A table of band gaps for crystals that contain zirconium

We used VASP with HSEsol to calculate the band gaps of 11 crystals that contain zirconium, and the table summarizes what came out. The crystal structures had been relaxed beforehand with r2SCAN. The column of mean atomic masses is derived from the formulas, not from the calculations.

| crystal | band gap (eV) | mean atomic mass (u) |
|---|---|---|
| ZrTiFe2Pb2Bi2O12 (C2) | 2.5 | 64 |
| ZrHfSi2O8 (Cm) | 5.8 | 38 |
| ZrPtSn2Te8 (C2/m) | 0.0 | 129 |
| Sr3ZrTi2O9 (P4/mmm) | 3.2 | 40 |
| Zr2SiGeO8 (C2/m) | 2.9 | 34 |
| ZrPtSn2S8 (C2/m) | 1.5 | 65 |
| ZrHfNbVO8 (I-4) | 2.4 | 45 |
| ZrTiPb2O6 (Fm-3m) | 3.5 | 65 |
| ZrTa3Si3Ge (Pm) | 0.0 | 99 |
| Sr2ZrHfO6 (P4/mmm) | 4.9 | 54 |
| ZrPtSn2Se8 (C2/m) | 0.7 | 96 |

The mean atomic mass tends to run against the band gap, being lower for most crystals whose band gap is larger. ZrTiPb2O6 and ZrHfNbVO8 go against this tendency: with a band gap of 3.5 eV, ZrTiPb2O6 exceeds ZrHfNbVO8 (2.4 eV) in this respect, yet its mean atomic mass, 65 u, is higher than that of ZrHfNbVO8, 45 u. The comparison of Sr2ZrHfO6 and Zr2SiGeO8 does not fit the tendency either, since Sr2ZrHfO6 has the larger band gap, 4.9 eV against 2.9 eV, while its mean atomic mass is higher, 54 u against 34 u for Zr2SiGeO8. For the 7 crystals that contain oxygen, the mean band gap comes to 3.6 eV, and for the rest it comes to 0.6 eV. Each step down the group decreases the band gap, as the series ZrPtSn2S8 1.5 eV, ZrPtSn2Se8 0.7 eV, ZrPtSn2Te8 0.0 eV shows.